Using VASP 6.6.1 with PBEsol, we obtained the minimum optical phonon frequency and formation energy of 13 crystals of space group I4mm that contain tin, listed below.

```
crystal,min. optical phonon at Γ (cm⁻¹),formation energy (eV/atom)
HfTiSn2O6,-80,-2.4833
HfSnPb2O6,-84,-2.0840
BaSn2PbO6,-81,-1.8962
WSnO5,-157,-1.7585
Rb2SnI4BrCl,-30,-1.1834
K2SnI4BrCl,-38,-1.1425
Mg2SnSe2S,-33,-0.9531
SrPtSn3,53,-0.6518
SnPb2Se2S,28,-0.5051
Cd2SnSe2S,21,-0.4577
SnPb2TeSe2,-47,-0.4213
SrMg2InSn,71,-0.4181
In2AgSn2,23,0.0030
```

The minimum optical phonon frequency and the formation energy broadly rise together: where the minimum optical phonon frequency is higher, the formation energy is mostly higher. For HfTiSn2O6 and WSnO5 the pattern is reversed: HfTiSn2O6 leads in minimum optical phonon frequency (-80 cm⁻¹ against -157 cm⁻¹), yet its formation energy is lower (-2.4833 eV/atom against -1.7585 eV/atom). Likewise, Rb2SnI4BrCl combines a higher minimum optical phonon frequency than SnPb2TeSe2 (-30 cm⁻¹ compared with -47 cm⁻¹) with a formation energy that is lower (-1.1834 eV/atom compared with -0.4213 eV/atom). On average, the minimum optical phonon frequency is -100 cm⁻¹ for the 4 crystals that contain oxygen and 5 cm⁻¹ for the others. At the two ends of the minimum optical phonon frequency range sit SrMg2InSn, with 71 cm⁻¹, and WSnO5, with -157 cm⁻¹. A negative value in the phonon table should be read as an imaginary frequency. It signals that the structure is unstable in this form.